### Overview of change in volume per atom and distance to the site's neighbours in point defects in crystals that contain tin

For 9 point defects in crystals that contain tin, the change in volume per atom and distance to the site's neighbours were calculated with PBE using VASP, and the results are given below.

```
crystal,crystal structure,defect,change in volume (%),mean distance to neighbours (Å)
SiGeSn4N8,Pm,12.5% Al,-2.40,1.89
Sn4PbSe5,I4/mmm,12.5% Cu,-2.02,2.87
SnPb3Se4,R-3m,"In-doped, cell of 32 atoms",-0.83,3.06
Co3Sn2S2,R-3m,"P-doped, cell of 28 atoms",-0.38,2.17
Si5Sn,P2/m,"Bi-doped, cell of 24 atoms",0.48,2.74
Si3Ge3Sn2,P3m1,16.7% Al,0.88,2.64
Sn2SeS3,R-3m,"Cl-doped, cell of 24 atoms",0.98,2.83
Si11Sn,P3m1,"Sb-doped, cell of 48 atoms",1.10,2.60
WSn2,P6_222,16.7% Sb,1.44,3.00
```

In this table, change in volume per atom and distance to the site's neighbours show no clear relation.